Computed values of elastic constant C11 and transverse speed of sound for crystals that contain tungsten

Calculations with PET-OMat-S in UPET yield the elastic constant C11 and transverse speed of sound of 8 crystals that contain tungsten, which the table collects. The mean atomic mass requires no calculation of the crystal. It follows from the formula alone.

| crystal | C11 (GPa) | transverse speed of sound (km/s) | mean atomic mass (u) |
|---|---|---|---|
| TiAl10W (P312) | 187.15 | 4.17 | 41.8 |
| NbWSi3Ge (P4mm) | 282.02 | 3.95 | 72.3 |
| TiCu2AgW (I4mm) | 214.55 | 2.09 | 93.3 |
| Ta2WC3 (P-3m1) | 554.03 | 3.40 | 97.0 |
| Ta4WN5 (P-6m2) | 632.81 | 3.69 | 97.8 |
| WMo8 (I4/mmm) | 443.11 | 3.22 | 105.7 |
| NbWMo2 (Heusler) | 419.51 | 2.94 | 117.2 |
| Cu2PtW (P4/mmm) | 269.46 | 1.57 | 126.5 |

A higher transverse speed of sound is, for the most part, accompanied by a lower mean atomic mass. Compare Ta4WN5 and TiCu2AgW: the first has the higher transverse speed of sound, 3.69 km/s against 2.09 km/s, but its mean atomic mass is higher, 97.8 u against 93.3 u.